### Calculated maximum gap near the Fermi level and maximum atomic spin moment of point defects in crystals that contain oxygen

This table holds calculated maximum gap near the Fermi level and maximum atomic spin moment for 19 point defects in crystals that contain oxygen. The method is AM05, the program SIESTA. The structures were relaxed beforehand with r2SCAN.

| crystal | crystal structure | defect | max. gap near the Fermi level (eV) | max. spin moment of an atom (μB) |
|---|---|---|---|---|
| LaInCu2O4 | C2/m | Hg-doped, cell of 32 atoms | 1.33 | 0.127 |
| SnSiO4 | C222_1 | Ga-doped, cell of 24 atoms | 3.11 | 0.159 |
| SrSnO3 | R-3 | Al-doped, cell of 30 atoms | 2.82 | 0.163 |
| Na2NiO2 | Immm | Na-on-Ni antisite, cell of 35 atoms | 0.63 | 0.172 |
| MgMoO4 | P2/c | Ta-doped, cell of 24 atoms | 2.48 | 0.192 |
| HfO2 | Pca2_1 | Cu-doped, cell of 24 atoms | 3.69 | 0.302 |
| YAlO3 | Pnma | Al vacancy, cell of 39 atoms | 5.41 | 0.426 |
| Mg2ZnO3 | P-6m2 | Au-doped, cell of 48 atoms | 0.83 | 0.428 |
| CaCO3 | R-3c | Cl-doped, cell of 40 atoms | 2.61 | 0.548 |
| ZnGeO3 | R-3 | Cu-doped, cell of 40 atoms | 1.42 | 0.589 |
| Li2TiO3 | C2/c | Li-on-Ti antisite, cell of 36 atoms | 2.36 | 0.602 |
| NbAlO4 | I-4m2 | Al-on-Nb antisite, cell of 30 atoms | 2.11 | 0.614 |
| SiGeO4 | Cmmm | Ta-doped, cell of 24 atoms | 2.46 | 0.632 |
| YTaSi2O8 | I-4 | Si vacancy (site 1 of 2), cell of 23 atoms | 2.67 | 0.668 |
| NaLaZr2O6 | Imm2 | N-doped, cell of 30 atoms | 2.26 | 0.789 |
| La2Ti2O7 | Cmc2_1 | V-doped, cell of 44 atoms | 2.16 | 0.828 |
| Si2N2O | Cmc2_1 | Si vacancy, cell of 29 atoms | 4.67 | 0.873 |
| BiVO4 | I4_1/amd | Si-doped, cell of 36 atoms | 2.15 | 0.893 |
| MgNiO2 | R-3m | H interstitial, cell of 29 atoms | 0.33 | 1.511 |

The maximum gap near the Fermi level does not follow the maximum atomic spin moment in any clear way here. The maximum atomic spin moment ranges from 0.127 μB for Hg-doped LaInCu2O4 to 1.511 μB for the H interstitial in MgNiO2.